The mean nearest-neighbour distance, estimated Vickers hardness and Poisson's ratio tabulated here were calculated for 10 crystals of space group Cm. The calculations used PET-OMAD-S and were run in UPET. Some of the crystals considered exist only on paper, and calculations of this type give no indication of whether all of them can be made.

| crystal | mean nearest-neighbour distance (Å) | estimated Vickers hardness (GPa) | Poisson's ratio |
|---|---|---|---|
| B4PN3 | 1.6178 | 35.06 | 0.1719 |
| Al5Ga2As6P | 2.4310 | 5.61 | 0.2697 |
| Ga6Sb5P | 2.5466 | 4.23 | 0.2705 |
| AlGa5As6 | 2.4506 | 5.40 | 0.2714 |
| AlGaIn2SbAs3 | 2.5471 | 4.15 | 0.2842 |
| Ga3In3Sb2AsP3 | 2.4816 | 4.28 | 0.2867 |
| Ga2In2SbAs3 | 2.5318 | 3.94 | 0.2888 |
| In5AsP4 | 2.5535 | 4.58 | 0.2920 |
| In3SbAs2 | 2.6659 | 3.43 | 0.2973 |
| AlIn4As3P2 | 2.5120 | 4.29 | 0.2979 |

The largest mean nearest-neighbour distance in the table belongs to In3SbAs2 (2.6659 Å). The smallest mean nearest-neighbour distance belongs to B4PN3 (1.6178 Å). The mean nearest-neighbour distance and the estimated Vickers hardness broadly move in opposite directions: entries whose mean nearest-neighbour distance is larger mostly have an estimated Vickers hardness that is lower. One departure from the trend involves In5AsP4 and Ga2In2SbAs3. The mean nearest-neighbour distance is 2.5535 Å for In5AsP4 and 2.5318 Å for Ga2In2SbAs3, whereas the estimated Vickers hardness is 4.58 GPa and 3.94 GPa respectively, so the estimated Vickers hardness of In5AsP4 is higher despite its larger mean nearest-neighbour distance.